Notes on selenium vacancies in crystals that contain selenium: maximum shift of a host atom and outward shift of the neighbours

The following 9 selenium vacancies in crystals that contain selenium were calculated with SevenNet-0+D3(BJ). The program was SevenNet 0.13.0. The table shows their maximum shift of a host atom and outward shift of the neighbours.

| crystal | crystal structure | defect | max. shift of a host atom (Å) | mean outward shift of neighbours (Å) |
|---|---|---|---|---|
| MoSe2 | P6_3/mmc | Se vacancy, cell of 23 atoms | 0.12 | -0.1 |
| Mo2TeSe2S | P3m1 | Se vacancy (site 2 of 2), cell of 23 atoms | 0.14 | 0.0 |
| W3MoSe8 | P-6m2 | Se vacancy (site 4 of 4), cell of 35 atoms | 0.15 | 0.0 |
| Bi2Sb2Se3S3 | R3m | Se vacancy (site 2 of 3), cell of 29 atoms | 0.24 | -0.1 |
| Ga8TeSe7 | P3m1 | Se vacancy (site 1 of 7), cell of 47 atoms | 0.24 | -0.2 |
| BiSe | P-3m1 | Se vacancy (site 1 of 3), cell of 35 atoms | 0.37 | -0.2 |
| CdSe | wurtzite | Se vacancy, cell of 35 atoms | 0.71 | -0.4 |
| HfSnSe4 | P-3m1 | Se vacancy (next to 3 Sn), cell of 23 atoms | 0.97 | -0.1 |
| AlHSe2 | Pnma | Se vacancy (3-fold site), cell of 31 atoms | 1.99 | -1.8 |

At the top of the range lies the Se vacancy in AlHSe2, with a maximum shift of a host atom of 1.99 Å. At the bottom lies the Se vacancy in MoSe2, with 0.12 Å. An inverse trend is visible. Crystals with a larger outward shift of the neighbours mostly show a smaller maximum shift of a host atom. Compare the Se vacancy in HfSnSe4 and the Se vacancy in Ga8TeSe7. The outward shift of the neighbours of the Se vacancy in HfSnSe4 is larger, at -0.1 Å against -0.2 Å. Yet its maximum shift of a host atom is larger: 0.97 Å against 0.24 Å. On average, the maximum shift of a host atom is 0.14 Å for the 3 crystals that contain molybdenum, and 0.75 Å for the rest.